Calculated formation energy, density and mean nearest-neighbour distance for crystals that contain platinum

Below are the formation energy, density and mean nearest-neighbour distance of 11 crystals that contain platinum. The calculations used PET-OMat-S as implemented in UPET. The mean atomic mass was obtained from the formula and is not an output of the runs.

| crystal | structure | formation energy (eV/atom) | mean atomic mass (u) | density (g/cm³) | mean nearest-neighbour distance (Å) |
|---|---|---|---|---|---|
| La2AuPt3Si4 | Amm2 | -0.96 | 117.24 | 10.093 | 2.611 |
| YSc3Pt4Bi4 | P-43m | -0.92 | 153.33 | 10.678 | 2.834 |
| PtIrSiGe | Pmn2_1 | -0.56 | 122.00 | 12.980 | 2.465 |
| Mn2PtRuP2 | Pmn2_1 | -0.46 | 78.00 | 9.534 | 2.330 |
| MnGaNiPt | F-43m | -0.39 | 94.61 | 11.454 | 2.612 |
| PdPt7Se8 | Pm | -0.30 | 131.48 | 10.722 | 2.459 |
| Mn6PtRuN2 | P4/mmm | -0.28 | 65.38 | 9.358 | 2.085 |
| MnFeCo3Pt3 | P4mm | -0.15 | 109.10 | 13.772 | 2.541 |
| Fe2CoNi2Pt3 | Fmm2 | -0.10 | 109.16 | 13.784 | 2.601 |
| CuPt3 | Pmmm | -0.07 | 162.20 | 18.207 | 2.715 |
| Ag2Au3Pt5 | P1 | 0.02 | 178.21 | 17.801 | 2.806 |

CuPt3 has the highest density in the table, 18.207 g/cm³, and Mn6PtRuN2 has the lowest density, 9.358 g/cm³. The formation energy and the density tend to rise together: a higher formation energy usually comes with a higher density. Mn6PtRuN2 and PtIrSiGe run counter to this tendency. The formation energy of Mn6PtRuN2 (-0.28 eV/atom) exceeds that of PtIrSiGe (-0.56 eV/atom), whereas the density of Mn6PtRuN2 (9.358 g/cm³) is lower than that of PtIrSiGe (12.980 g/cm³). Whether all of these crystals can be made is not shown by such calculations. Some exist only on paper.